# Calculated outward shift of the neighbours, maximum gap near the Fermi level and defect formation energy for point defects in crystals that contain selenium

This table collects calculated outward shift of the neighbours, maximum gap near the Fermi level and defect formation energy for 10 point defects in crystals that contain selenium. The method throughout is rev-vdW-DF2, and the program is VASP.

```
crystal     crystal structure                                                                 defect  mean outward shift of neighbours (Å)  max. gap near the Fermi level (eV)  defect formation energy (eV)
Al2SeS                  P-6m2                                     Se-on-S antisite, cell of 32 atoms                                  0.04                                1.17                           0.5
WMoTe2Se2                P3m1                      W-on-Se antisite (next to 3 Mo), cell of 24 atoms                                 −0.16                                0.31                           5.2
MoTeSe                  P-6m2                                    Mo-on-Se antisite, cell of 24 atoms                                 −0.09                                0.27                           5.0
SiSe2                    Ibam  Si vacancy, +1.5% biaxial strain in the (100) plane, cell of 35 atoms                                 −0.40                                1.05                           2.3
PtSnSe2S2                  Pm            Pt-on-Se antisite (next to 2 Pt and 1 Sn), cell of 24 atoms                                 −0.18                                0.56                           1.2
WMo3Se8                 P-6m2                             Se vacancy (site 1 of 4), cell of 35 atoms                                 −0.09                                0.75                           3.1
WTeSe                    P3m1                      Te-on-Se antisite (site 3 of 4), cell of 36 atoms                                  0.11                                0.45                           0.7
Sb4Te2Se3S                 Cm                             Se vacancy (site 3 of 3), cell of 29 atoms                                 −0.14                                0.48                           1.7
WMoTe3Se                 P3m1                                     W-on-Se antisite, cell of 24 atoms                                 −0.17                                0.27                           5.3
Mo2TeSe2S                P3m1                                           Te vacancy, cell of 23 atoms                                 −0.08                                0.39                           1.9
```

The defect formation energy and the maximum gap near the Fermi level tend to run in opposite directions here. Where the defect formation energy is higher, the maximum gap near the Fermi level is mostly smaller. Compare the Si vacancy in SiSe2 with the Te-on-Se antisite in WTeSe: the defect formation energy of the Si vacancy in SiSe2 is higher (2.3 eV against 0.7 eV), while its maximum gap near the Fermi level is larger (1.05 eV against 0.45 eV). This runs against the tendency. The Se vacancy in WMo3Se8 and the Se vacancy in Sb4Te2Se3S likewise go against the tendency. Of the two, the Se vacancy in WMo3Se8 has the higher defect formation energy (3.1 eV, compared with 1.7 eV for the Se vacancy in Sb4Te2Se3S), and still its maximum gap near the Fermi level of 0.75 eV is larger than the 0.48 eV of the Se vacancy in Sb4Te2Se3S. Averaged over the 6 crystals that contain tellurium, the maximum gap near the Fermi level is 0.36 eV, compared with 0.88 eV for the rest.

Defect energies in this table are for neutral defects, with atoms exchanged with the pure elements.